# Elastic constant C11, longitudinal speed of sound and Grüneisen parameter for a set of crystals that contain lithium

The following 9 crystals that contain lithium are listed with their elastic constant C11, longitudinal speed of sound and Grüneisen parameter, as calculated with PET-OMAD-S in the program UPET 0.3.1.

```
crystal                C11 (GPa)  longitudinal speed of sound (km/s)  Grüneisen parameter at 300 K
LiIn2AgTe4 (I-4)            44.7                                 3.1                           1.0
LiCdAs (half-Heusler)       78.6                                 4.0                           1.5
Li2InRh (F-43m)             92.0                                 4.2                           1.4
NaLiSe (P4/nmm)             65.7                                 4.4                           1.4
Li3Sb (P6_3/mmc)            73.6                                 4.4                           1.5
LiRhO2 (R-3m)              245.0                                 5.4                           1.4
LiNbS2 (P6_3/mmc)          178.1                                 5.8                           1.3
LiAl2Ru (Heusler)          150.8                                 6.2                           1.6
LiCoO2 (R-3m)              379.8                                 7.3                           1.5
```

As a rule, the crystals with the higher elastic constant C11 are also those whose longitudinal speed of sound is higher. One counterexample is LiCdAs, whose elastic constant C11 of 78.6 GPa is higher than that of NaLiSe (65.7 GPa), although its longitudinal speed of sound, 4.0 km/s, is lower than the 4.4 km/s of NaLiSe. LiRhO2 and LiAl2Ru also go against the trend. LiRhO2 has the higher elastic constant C11 of the two, 245.0 GPa against 150.8 GPa, and still its longitudinal speed of sound is lower, with 5.4 km/s for LiRhO2 and 6.2 km/s for LiAl2Ru.